### Calculated minimum direct gaps for crystals of space group P-3m1

For 6 crystals of space group P-3m1, we calculated the minimum direct gaps with LDA, using FLEUR. The results are collected in the following table. Before these calculations, all structures were relaxed with PBE. The column with the mean atomic mass needs no calculation, since the formula alone determines it.

```
crystal	minimum direct gap (eV)	mean atomic mass (u)
BaSr2Ti3O9	1.9	40.0
RbAgBr2	1.9	88.3
MgPb2Te2Se	0.7	128.8
NaLiCu2Te2	0.6	68.7
KLiCu2Te2	0.6	71.4
RbLiCu2Te2	0.5	79.1
```

Averaged over the 3 crystals that contain copper, the minimum direct gap is 0.6 eV. For the remaining crystals the mean is 1.5 eV. If you sort the crystals by minimum direct gap, the mean atomic mass does not rise or fall in any clear pattern.